# Net spin moments per atom for crystals of four elements

Here are net spin moments per atom for 17 crystals of four elements. The calculations used MS2 and were carried out in VASP. The structures used here come from an earlier relaxation with PBEsol. The mean atomic mass is derived from the formula, not from the calculations.

```
crystal     structure  net moment per atom (μB)  mean atomic mass (u)
VMnAs2Br2          Pm                     0.689                 69.26
K2NaCoF6        F-43m                     0.400                 27.41
LiFe6Ge3Sn        R3m                     0.826                 61.69
MgCd2CoO4         R3m                     0.371                 46.51
Mn4NiCuO8       F-43m                     0.714                 33.57
MnTl2GeTe4      I-42m                     0.000                130.84
VMnSb2Br2          Pm                     0.738                 84.87
InCoCuAg         P3m1                     0.441                 86.29
NaLiFe2Bi2       P4mm                     0.686                 93.26
La2VCuO6       P4/mmm                     0.153                 48.83
Nd2HgSnO6      P4/mmm                     0.664                 70.38
Mn2CoCuSb2      P-4m2                     1.333                 79.31
HfTi2WO8         Cmm2                     0.168                 48.84
MgMn4CuO8       F-43m                     0.643                 31.11
TiVCd3Cu3        P4mm                     0.308                 78.33
MnAg2SnS4       I-42m                     0.625                 64.70
CoAg2SnS4       I-42m                     0.374                 65.20
```

The net spin moment per atom ranges from 0.000 μB for MnTl2GeTe4 to 1.333 μB for Mn2CoCuSb2. In this table, net spin moment per atom and mean atomic mass show no clear relation.